Listed here are 8 crystals of space group Fm-3m together with their shear moduli, which were computed with EAM using LAMMPS. The column of mean atomic masses is taken from the formulas and does not come from the calculations.

```
crystal  mean atomic mass (u)  shear modulus (GPa)
AgMo3                      99                   90
Fe3Pd                      68                   66
Ta3W                      182                   83
CoNi6Pt                    76                   76
Fe3W                       88                   99
Ag3Pb                     133                   12
Ti3Mo                      60                   51
Ag3W                      127                   39
```

The shear modulus ranges from 12 GPa for Ag3Pb up to 99 GPa for Fe3W. The shear modulus and the mean atomic mass show no clear relation to each other in this table. Taken separately, the 3 crystals that contain silver average 47 GPa in shear modulus, and the rest average 75 GPa.